Bulk modulus, elastic constant C44, elastic constant C11 and transverse speed of sound in a set of crystals that contain thorium

In the following table I have gathered the bulk modulus, elastic constant C44, elastic constant C11 and transverse speed of sound of 10 crystals that contain thorium, which were obtained from SevenNet-l3i5 calculations carried out in SevenNet.

| crystal | bulk modulus (GPa) | C44 (GPa) | C11 (GPa) | transverse speed of sound (km/s) |
|---|---|---|---|---|
| ThSeO (P4/nmm) | 113.49 | 45 | 202.99 | 2.246 |
| ThTeO (P4/nmm) | 71.94 | 43 | 149.17 | 1.937 |
| ThNiSn (half-Heusler) | 120.94 | 22 | 208.36 | 1.897 |
| ThPt2Si2 (Fmmm) | 153.95 | 62 | 197.26 | 1.870 |
| ThPdSn (half-Heusler) | 90.35 | 21 | 136.98 | 1.645 |
| ThAsTe (P4/nmm) | 67.18 | 27 | 98.26 | 1.645 |
| Th2Al (I4/mcm) | 71.89 | 26 | 103.68 | 1.506 |
| ThPtSn (half-Heusler) | 98.99 | 21 | 141.32 | 1.471 |
| Th5Sb3 (P6_3/mcm) | 72.21 | 13 | 121.86 | 1.421 |
| Th3Pb2 (P4/mbm) | 73.00 | 36 | 98.30 | 1.358 |

In most cases, the crystals with a higher transverse speed of sound are also the ones whose elastic constant C11 is higher, so the two properties tend to rise together. Not all crystals fit this pattern, as the case of ThAsTe and Th5Sb3 shows: the transverse speed of sound of ThAsTe is higher (1.645 km/s against 1.421 km/s), while its elastic constant C11 is lower (98.26 GPa against 121.86 GPa). The two ends of the range of transverse speed of sound are ThSeO, with the highest transverse speed of sound of 2.246 km/s, and Th3Pb2, with the lowest transverse speed of sound of 1.358 km/s.